The bulk modulus, minimum optical phonon frequency, Young's modulus and maximum zone-centre phonon frequency without LO shift of 8 crystals of space group Pmm2 were computed with MACE-MPA-0 in MACE. The table collects the results.

| crystal | bulk modulus (GPa) | min. optical phonon at Γ (cm⁻¹) | Young's modulus (GPa) | max. phonon at Γ, no LO shift (cm⁻¹) |
|---|---|---|---|---|
| ZnSnSbP | 54.6 | 58.03 | 53 | 285 |
| TaNb3AsP3 | 202.8 | 79.15 | 274 | 301 |
| ScCuSO | 93.0 | 102.97 | 120 | 412 |
| CoAg2Sn | 92.3 | 51.78 | 69 | 176 |
| In4Sb3P | 44.2 | 39.44 | 48 | 284 |
| Ru5Re3 | 357.8 | 86.14 | 461 | 191 |
| CuAg5Sn2 | 68.2 | 46.28 | 49 | 142 |
| Zr4Hf3Sn | 102.5 | 43.87 | 95 | 123 |

Ru5Re3 has the highest Young's modulus, at 461 GPa, and In4Sb3P the lowest, at 48 GPa. The Young's modulus tends to be higher in crystals whose bulk modulus is higher. Compare CuAg5Sn2 and ZnSnSbP. The bulk modulus is 68.2 GPa for CuAg5Sn2 and 54.6 GPa for ZnSnSbP. The Young's modulus of CuAg5Sn2, 49 GPa, is nevertheless lower than that of ZnSnSbP, 53 GPa. Crystals that contain tin (4 of them) have a mean Young's modulus of 66 GPa, compared with 226 GPa for the others. Some of these crystals exist only on paper. The calculations do not show whether all of them can be made.